I calculated the minimum direct gap, electron affinity and ionisation energy of 6 single layers with rSCAN, using GPAW, and put the results in the table below. The structures were relaxed beforehand with PBEsol, not with the method used for these values.

| crystal | minimum direct gap (eV) | electron affinity (eV) | ionisation energy (eV) |
|---|---|---|---|
| BiCl3 | 3.8 | 4.22 | 8.02 |
| CoPS4 | 1.4 | 4.94 | 6.08 |
| In2PBr | 1.3 | 5.38 | 5.74 |
| CoClO | 0.8 | 5.65 | 6.32 |
| TaRhS4 | 0.6 | 5.53 | 6.14 |
| RhSbS4 | 0.6 | 5.65 | 5.95 |

I see a tendency for a larger minimum direct gap to come with a smaller electron affinity, with a few entries that don't follow it. It doesn't hold for every pair. For CoClO I get a minimum direct gap of 0.8 eV and an electron affinity of 5.65 eV, for TaRhS4 a minimum direct gap of 0.6 eV and an electron affinity of 5.53 eV, so CoClO has the larger minimum direct gap but its electron affinity is larger. The mean minimum direct gap is 0.9 eV among the 3 crystals that contain sulfur, against 2.0 eV among those that don't.